### Calculated maximum zone-centre phonon frequency without LO shift and Fermi velocity of crystals that contain selenium

We compute the maximum zone-centre phonon frequency without LO shift and Fermi velocity of 7 crystals that contain selenium with rev-vdW-DF2, using VASP 6.6.1, and collect the results in the table below.

```
crystal   structure  max. phonon at Γ, no LO shift (cm⁻¹)  mean Fermi velocity (×10⁵ m/s)
CdGeSe         P3m1                                158.32                            6.49
CdSnTeSe        R3m                                169.30                            4.97
ZnSnSe2        P4mm                                190.40                            4.97
TaSe2     CdI2 type                                261.93                            5.30
GeSe2     CdI2 type                                263.72                            3.30
VSe2      CdI2 type                                339.85                            3.21
Fe2SeS         P4mm                                407.24                            2.73
```

The maximum zone-centre phonon frequency without LO shift and the Fermi velocity run in opposite directions: where the maximum zone-centre phonon frequency without LO shift is higher, the Fermi velocity is usually lower. Compared with CdSnTeSe, TaSe2 has a higher maximum zone-centre phonon frequency without LO shift (261.93 cm⁻¹ against 169.30 cm⁻¹), yet a higher Fermi velocity (5.30 ×10⁵ m/s against 4.97 ×10⁵ m/s), contrary to the trend.

The table spans Fermi velocity values between 2.73 ×10⁵ m/s, for Fe2SeS, and 6.49 ×10⁵ m/s, for CdGeSe. The Fermi velocity separates TaSe2 (5.30 ×10⁵ m/s) from GeSe2 (3.30 ×10⁵ m/s), even though their maximum zone-centre phonon frequency without LO shift nearly matches (261.93 cm⁻¹ and 263.72 cm⁻¹).